# Crystals of two elements: density of states near the Fermi level, volume per atom, electron–phonon coupling constant and density

For 16 crystals of two elements, the density of states near the Fermi level, volume per atom, electron–phonon coupling constant and density were calculated with r2SCAN in the unnamed plane-wave code. The results are listed in the table below.

```
crystal,DOS within 0.2 eV of the Fermi level (states/eV per atom),volume per atom (Å³),electron–phonon coupling λ,density (g/cm³)
NbN (P-62m),0.1,11.463,0.129,7.7
CoSi2 (fluorite),0.3,12.511,0.386,5.1
CuRh2 (I4/mmm),1.4,13.125,0.479,11.4
Mo3N (P6_322),0.6,13.128,1.035,9.5
V5Ir (Cmmm),0.7,13.243,0.337,9.3
RhRu (P4/nmm),1.0,13.617,0.604,12.4
PdRu (P4/nmm),1.0,14.228,0.497,12.1
Al2Ir (P-62m),0.2,14.435,0.198,9.4
Zn3Pt (P-6m2),0.3,14.485,0.396,11.2
Mo3Si (Pm-3n),0.5,14.571,0.428,9.0
W3Mo (Cmcm),0.4,15.839,0.289,17.0
CuAg3 (I4/mmm),0.3,15.890,0.166,10.1
Ta2Si (I4/mcm),0.5,16.009,0.401,13.5
Nb2W (I4/mmm),1.0,17.213,0.860,11.9
CaSi (Cmcm),0.4,23.705,0.245,2.4
LaGa2 (I4_1/amd),0.6,23.805,0.825,6.5
```

No crystal in the table exceeds the electron–phonon coupling constant of Mo3N, which is 1.035, and none falls below that of NbN, which is 0.129. There is a general tendency for the electron–phonon coupling constant to be larger where the density of states near the Fermi level is higher. CuRh2 and Mo3N run against this tendency. Although the density of states near the Fermi level of CuRh2 is higher, 1.4 states/eV per atom as against 0.6 states/eV per atom, its electron–phonon coupling constant (0.479) is smaller than that of Mo3N (1.035).